What you see in the table are the volumes per atom of 9 crystals of four elements, calculated with PBE+U using VASP 6.6.1. The mean atomic mass is not a calculated result. It follows directly from the formula.

```
crystal,structure,volume per atom (Å³),mean atomic mass (u)
Ba2SrVO5,I4/mcm,17.27,54.80
Ba4NaCrO6,Cmcm,18.93,60.03
CaCrSi2O7,Cmcm,12.55,23.66
NaNb4V5O18,Cm,11.44,33.48
Li5VO4F,Cm,9.41,15.33
VTlCdF7,Cmcm,15.54,50.07
Li4Cr3CoO8,P2,8.91,23.17
Li4Co3WO8,R-3m,9.65,32.27
NaLaMn2F8,I422,14.16,35.31
```

As a rough pattern, crystals with a larger volume per atom also tend to have a higher mean atomic mass, though not every pair follows it. Not every pair fits. For CaCrSi2O7 the volume per atom is 12.55 Å³ and for NaNb4V5O18 it is 11.44 Å³, so CaCrSi2O7 is ahead there. Its mean atomic mass, however, is lower: 23.66 u for CaCrSi2O7, 33.48 u for NaNb4V5O18. The volume per atom spans from 8.91 Å³ for Li4Cr3CoO8 up to 18.93 Å³ for Ba4NaCrO6.